### Crystals of space group R3m, calculated mean nearest-neighbour distance, effective hole mass, formation energy and density

VASP calculations with r2SCAN provided the mean nearest-neighbour distance, effective hole mass, formation energy and density of the 19 crystals of space group R3m in the table.

| crystal | mean nearest-neighbour distance (Å) | hole mass (mₑ) | formation energy (eV/atom) | density (g/cm³) |
|---|---|---|---|---|
| Cs3RbLi2In2Br12 | 2.9251 | 1.29 | -1.734 | 4.251 |
| Zn3GaInO6 | 1.9863 | 0.85 | -1.637 | 5.910 |
| YGe3H3O6 | 1.4132 | 2.77 | -1.505 | 3.541 |
| Cs2SnI3Br3 | 3.0230 | 0.86 | -1.393 | 4.407 |
| HfSnCO | 2.2218 | 0.47 | -1.293 | 7.933 |
| Mg5Te3Se2 | 2.6603 | 0.56 | -1.196 | 3.599 |
| LiAlSe2 | 2.3575 | 0.74 | -1.143 | 3.457 |
| AlCdPS | 2.3674 | 0.37 | -0.781 | 3.738 |
| ZnPbS2 | 2.4588 | 0.68 | -0.708 | 5.794 |
| Al2AsP | 2.3922 | 0.31 | -0.682 | 3.067 |
| AlB4P4N | 1.8826 | 0.40 | -0.654 | 2.985 |
| Al5As4P | 2.4287 | 0.31 | -0.651 | 3.456 |
| MgZnCd3Te5 | 2.7684 | 0.27 | -0.649 | 5.266 |
| InCdAsS | 2.5735 | 0.12 | -0.577 | 5.127 |
| AlGa2In2P5 | 2.4077 | 0.28 | -0.467 | 4.078 |
| Ga5As4P | 2.4220 | 0.15 | -0.465 | 5.079 |
| Al5Sb2As2P | 2.4876 | 0.29 | -0.444 | 3.728 |
| In4CdP4Se | 2.5539 | 0.19 | -0.435 | 4.889 |
| Ag6SbPTe6 | 2.7255 | 0.32 | -0.045 | 6.455 |

- Ag6SbPTe6 has the highest formation energy in the table, -0.045 eV/atom. The lowest value, -1.734 eV/atom, belongs to Cs3RbLi2In2Br12.
- In general, the effective hole mass is smaller where the formation energy is higher.
- Ag6SbPTe6 and MgZnCd3Te5 are one exception. Ag6SbPTe6 has the higher formation energy of the two, -0.045 eV/atom compared with -0.649 eV/atom, while its effective hole mass, 0.32 mₑ, is larger than that of MgZnCd3Te5, 0.27 mₑ.
- The 3 crystals in the table that contain oxygen differ in mean formation energy from the others: -1.478 eV/atom compared with -0.752 eV/atom.